For 9 crystals of space group P6/mmm, the table gives the Drude plasma energy, mean nearest-neighbour distance and c-axis product of resistivity and mean free path as calculated with r2SCAN in the unnamed code. The mean atomic mass does not come from the calculations. It follows from the formula.

| crystal | Drude plasma energy (eV) | mean nearest-neighbour distance (Å) | mean atomic mass (u) | c-axis product of resistivity and mean free path (×10⁻¹⁶ Ω m²) |
|---|---|---|---|---|
| LaPd2 | 4.037 | 2.818 | 117.2 | 29.41 |
| SrPd5 | 4.630 | 2.766 | 103.3 | 7.16 |
| SrZn5 | 6.014 | 2.717 | 69.1 | 11.07 |
| LaRu2 | 4.236 | 2.702 | 113.7 | 25.15 |
| In2Ni3Sb | 5.230 | 2.614 | 87.9 | 7.70 |
| In2Ni3Au | 5.117 | 2.591 | 100.4 | 7.36 |
| W | 6.529 | 2.584 | 183.8 | 3.79 |
| TaP2 | 9.375 | 2.535 | 81.0 | 4.53 |
| SrB2 | 4.304 | 2.248 | 36.4 | 23.57 |

TaP2 has the highest Drude plasma energy in the table, 9.375 eV, and LaPd2 has the lowest Drude plasma energy, 4.037 eV. The c-axis product of resistivity and mean free path and the Drude plasma energy mostly move in opposite directions in this table. The tendency fails for SrZn5 against SrPd5: the c-axis product of resistivity and mean free path of SrZn5 is larger (11.07 ×10⁻¹⁶ Ω m² versus 7.16 ×10⁻¹⁶ Ω m²), and still its Drude plasma energy is higher (6.014 eV versus 4.630 eV).